# Refractive index at 193 nm and refractive index at 589 nm in crystals of four elements

Calculations with r2SCAN (shifted to the r2SCAN0 gap) in VASP 6.6.1 give the refractive index at 193 nm and refractive index at 589 nm shown here. The set holds 6 crystals of four elements.

```
crystal     structure  refractive index at 193 nm  refractive index at 589 nm
AlGaAu2Se4        I-4                        2.30                         3.0
AlGaCu2Se4        I-4                        2.56                         2.7
AlGaAg2Se4        I-4                        2.78                         2.5
CaAu2SiS4        I222                        2.56                         2.4
CaAg2SiS4        I222                        2.78                         2.4
Li2AlGaSe4        I-4                        2.98                         2.2
```

Li2AlGaSe4 has the highest refractive index at 193 nm in the table, at 2.98. AlGaAu2Se4 has the lowest refractive index at 193 nm, at 2.30. In most cases, the refractive index at 589 nm is lower when the refractive index at 193 nm is higher. This is a tendency, not a law. AlGaAg2Se4 goes against this. Its refractive index at 193 nm is higher than that of CaAu2SiS4, 2.78 against 2.56. Yet its refractive index at 589 nm is higher: 2.5 against 2.4. In the series AlGaCu2Se4 2.56, AlGaAg2Se4 2.78, AlGaAu2Se4 2.30, only one element is replaced, down the same group. The refractive index at 193 nm goes up at some steps and down at others.